Calculated volume per atom and formation energy of crystals of space group Fddd

The table lists the volume per atom and formation energy of 7 crystals of space group Fddd, calculated with SevenNet-0+D3(BJ) in SevenNet. Unlike the other columns, the mean atomic mass needs no calculation and follows from the formula.

| crystal | volume per atom (Å³) | mean atomic mass (u) | formation energy (eV/atom) |
|---|---|---|---|
| InBrO | 17.9 | 70.2 | -1.086 |
| Au2SO4 | 16.6 | 70.0 | -0.659 |
| InClO | 16.2 | 55.4 | -1.298 |
| Ag2SO4 | 13.8 | 44.5 | -0.931 |
| InOF | 13.0 | 49.9 | -2.075 |
| Na2SO4 | 12.5 | 20.3 | -1.954 |
| InHO | 12.0 | 43.9 | -0.782 |

InBrO has the largest volume per atom, at 17.9 Å³. InHO has the smallest, at 12.0 Å³. There is a general tendency for the mean atomic mass to be higher in crystals where the volume per atom is larger. Compare Ag2SO4 and InOF: the volume per atom of Ag2SO4 is larger (13.8 Å³ against 13.0 Å³), while its mean atomic mass of 44.5 u is lower than the 49.9 u of InOF.